Table of gap between filled and empty levels, distance to the site's neighbours and change in volume per atom for point defects in crystals that contain niobium

Each of the 9 point defects in crystals that contain niobium in the table was calculated with r2SCAN+D3(BJ) in the unnamed code, and the columns give the gap between filled and empty levels, distance to the site's neighbours and change in volume per atom that came out.

| crystal | crystal structure | defect | gap between filled and empty levels (eV) | mean distance to neighbours (Å) | change in volume (%) |
|---|---|---|---|---|---|
| NbS3 | P-1 | 12.5% Zr | 0.0 | 2.6217 | −0.2 |
| TaNbP2 | Imm2 | S-doped, cell of 36 atoms | 0.0 | 2.5243 | −0.2 |
| LiNbO3 | R3c | Br-doped, cell of 40 atoms | 0.0 | 2.5137 | 5.6 |
| KNbO3 | Amm2 | Ge-doped, cell of 40 atoms | 0.0 | 1.9475 | −2.6 |
| HfNb3O6 | R-3 | Ta-doped, cell of 40 atoms | 0.1 | 2.0133 | −0.5 |
| Mg3Nb6O11 | P-3m1 | Ta-doped, cell of 40 atoms | 0.4 | 2.1080 | 0.0 |
| NbI2O | C2 | 25% Ta | 1.0 | 1.9371 | −0.5 |
| NbGaO4 | P2/c | V-doped, cell of 48 atoms | 2.8 | 1.9128 | −1.0 |
| ScNbO4 | P2/c | Y-doped, cell of 24 atoms | 4.0 | 2.2437 | 2.1 |

Most crystals with a larger change in volume per atom also show a larger distance to the site's neighbours, but this holds as a tendency rather than a rule. Compare Y-doped ScNbO4 with NbS3 with 12.5% Zr. Although Y-doped ScNbO4 has a larger change in volume per atom (2.1 % versus −0.2 %), its distance to the site's neighbours is smaller (2.2437 Å versus 2.6217 Å). Br-doped LiNbO3 has the largest change in volume per atom in the table, at 5.6 %, and Ge-doped KNbO3 has the smallest change in volume per atom, at −2.6 %.